# Density of states near the Fermi level, work function and mean nearest-neighbour distance of sheets that contain tellurium

The table lists density of states near the Fermi level, work function and mean nearest-neighbour distance for 8 sheets that contain tellurium, calculated with r2SCAN+rVV10 in the unnamed code.

```
crystal            form  DOS within 0.2 eV of the Fermi level (states/eV per atom)  work function (eV)  mean nearest-neighbour distance (Å)
Ti2Te2C        3 layers                                                        0.8               4.639                               2.3766
MnGeTe3    single layer                                                        0.5               5.110                               2.5951
Ge2Te3     single layer                                                        0.5               5.127                               2.6114
CrTe2          3 layers                                                        0.5               5.555                               2.6978
ReWTeS3        2 layers                                                        0.4               3.995                               2.4341
ZrTiSnTe6  single layer                                                        0.3               5.248                               2.8369
Zr2TiTe6   single layer                                                        0.3               4.977                               2.8363
Si2Te          3 layers                                                        0.1               4.140                               2.4171
```

ZrTiSnTe6 has the largest mean nearest-neighbour distance in the table, 2.8369 Å, and Ti2Te2C the smallest, 2.3766 Å. Crystals with a larger mean nearest-neighbour distance mostly have a larger work function as well. Counterexample: ReWTeS3, mean nearest-neighbour distance 2.4341 Å, work function 3.995 eV, against Ti2Te2C, mean nearest-neighbour distance 2.3766 Å, work function 4.639 eV. The mean nearest-neighbour distance is larger for ReWTeS3, the work function smaller.